Table of effective electron mass and band gap for crystals that contain oxygen

The table below lists effective electron mass and band gap for 7 crystals that contain oxygen, calculated with PBE+D3 in VASP. Structural relaxation was done beforehand with PBEsol. The mean atomic mass column comes from the formulas, not from the calculations.

| crystal | mean atomic mass (u) | electron mass (mₑ) | band gap (eV) |
|---|---|---|---|
| La2SeO6 (C2/c) | 50.3 | 0.7 | 3.30 |
| Li2CdSiO4 (C2/m) | 27.3 | 0.4 | 2.37 |
| Ge3SnO8 (Cmmm) | 38.7 | 0.2 | 1.22 |
| AlGaCu2O4 (P312) | 36.0 | 0.6 | 1.50 |
| AlGaCu2O4 (P-31m) | 36.0 | 0.6 | 1.51 |
| Si3SnO8 (C2) | 27.6 | 0.8 | 3.58 |
| LaAlO3 (Imma) | 42.8 | 0.7 | 3.83 |

The largest effective electron mass in the table belongs to Si3SnO8 (0.8 mₑ), the smallest to Ge3SnO8 (0.2 mₑ). Broadly, a larger band gap comes with a larger effective electron mass in this table, although the pattern is not strict. For Li2CdSiO4 and AlGaCu2O4 (P312) the order is different: Li2CdSiO4 has the larger band gap (2.37 eV versus 1.50 eV), while its effective electron mass (0.4 mₑ) is smaller than that of AlGaCu2O4 (P312) (0.6 mₑ). As is usual for PBE+D3, the calculated band gaps are likely to be smaller than measured ones.